### Density, lattice parameter c and mean nearest-neighbour distance for a set of crystals of the CdI2 type

The table below lists the density, lattice parameter c and mean nearest-neighbour distance of 17 crystals of the CdI2 type, calculated with PET-MAD-S 1.6+D3(BJ) in UPET 0.3.1.

| crystal | density (g/cm³) | c (Å) | mean nearest-neighbour distance (Å) |
|---|---|---|---|
| PtO2 | 11.0 | 4.08 | 2.0288 |
| PdO2 | 6.9 | 4.12 | 2.0117 |
| NiO2 | 5.0 | 4.48 | 1.8568 |
| BaCl2 | 3.3 | 5.29 | 3.0803 |
| SiS2 | 2.9 | 5.76 | 2.2994 |
| ZrS2 | 3.8 | 5.79 | 2.5657 |
| MgCl2 | 2.4 | 5.80 | 2.4967 |
| CdCl2 | 4.1 | 5.84 | 2.6383 |
| HfS2 | 6.0 | 5.86 | 2.5408 |
| SnS2 | 4.4 | 5.91 | 2.5704 |
| SiSe2 | 4.8 | 6.11 | 2.4590 |
| ZrSe2 | 5.4 | 6.11 | 2.6886 |
| SnSe2 | 5.9 | 6.17 | 2.7121 |
| MgBr2 | 3.9 | 6.21 | 2.6678 |
| HfSe2 | 7.4 | 6.21 | 2.6633 |
| BaI2 | 4.3 | 6.75 | 3.4417 |
| PbI2 | 6.0 | 7.09 | 3.2391 |

PbI2 has the largest lattice parameter c in the table, 7.09 Å, and PtO2 the smallest, 4.08 Å. As a rule, a larger mean nearest-neighbour distance goes with a larger lattice parameter c in this table, with some exceptions. Compare BaCl2 and SiSe2: the mean nearest-neighbour distance is larger for BaCl2 (3.0803 Å, against 2.4590 Å), but the lattice parameter c is smaller (5.29 Å, against 6.11 Å). On average, the lattice parameter c is 4.23 Å for the 3 crystals that contain oxygen and 6.06 Å for the remaining ones. In the series NiO2 4.48 Å, PdO2 4.12 Å, PtO2 4.08 Å, only one element changes, moving down a group of the periodic table, and the lattice parameter c falls at every step.